We calculated the elastic constant C33, formation energy, elastic constant C11 and elastic constant C44 of 6 crystals that contain mercury with PET-MAD-S 1.6+D3(BJ), running the calculations in UPET 0.3.1. The table gathers the results.

| crystal | structure | C33 (GPa) | formation energy (eV/atom) | C11 (GPa) | C44 (GPa) |
|---|---|---|---|---|---|
| Zn3HgS4 | P3m1 | 140.1 | -0.83 | 104 | 21 |
| Zn4Hg4Te5S3 | P3m1 | 102.1 | -0.41 | 70 | 16 |
| Zn2Cd3HgSe6 | P3m1 | 97.6 | -0.67 | 74 | 15 |
| MgHgTeSe | R3m | 70.0 | -0.74 | 67 | 14 |
| ZnHgBiI | P3m1 | 60.1 | -0.16 | 45 | 11 |
| NaHgSb | P6_3/mmc | 29.7 | -0.29 | 91 | 8 |

Of all the crystals listed, ZnHgBiI has the highest formation energy and Zn3HgS4 the lowest formation energy, with -0.16 eV/atom and -0.83 eV/atom. As a rough rule, crystals with a higher formation energy tend to have a lower elastic constant C44. Zn4Hg4Te5S3 and MgHgTeSe run against this tendency. Zn4Hg4Te5S3 has the higher formation energy of the two (-0.41 eV/atom and -0.74 eV/atom), while its elastic constant C44 is higher (16 GPa and 14 GPa). We cannot tell from these calculations whether all of the crystals can be made. Some of them exist only on paper.